## Calculated density of states near the Fermi level and Poisson's ratio of crystals of space group P4/mmm

Below are calculated values of density of states near the Fermi level and Poisson's ratio for 9 crystals of space group P4/mmm. The calculations used PBE in VASP.

| crystal | DOS within 0.2 eV of the Fermi level (states/eV per atom) | Poisson's ratio |
|---|---|---|
| AlNi | 0.4 | 0.3036 |
| RhW | 0.5 | 0.2748 |
| ZrTiN2 | 0.4 | 0.2357 |
| NiRuSi4 | 0.4 | 0.3702 |
| HfWO4 | 0.8 | 0.3217 |
| Al2CuRu | 0.3 | 0.2751 |
| TaWC2 | 0.4 | 0.2534 |
| HfWC2 | 0.4 | 0.2280 |
| LiInSe | 0.4 | 0.2879 |

Of all entries, NiRuSi4 shows the highest Poisson's ratio (0.3702). The lowest Poisson's ratio belongs to HfWC2 (0.2280). Knowing the density of states near the Fermi level of a crystal in this table says little about its Poisson's ratio.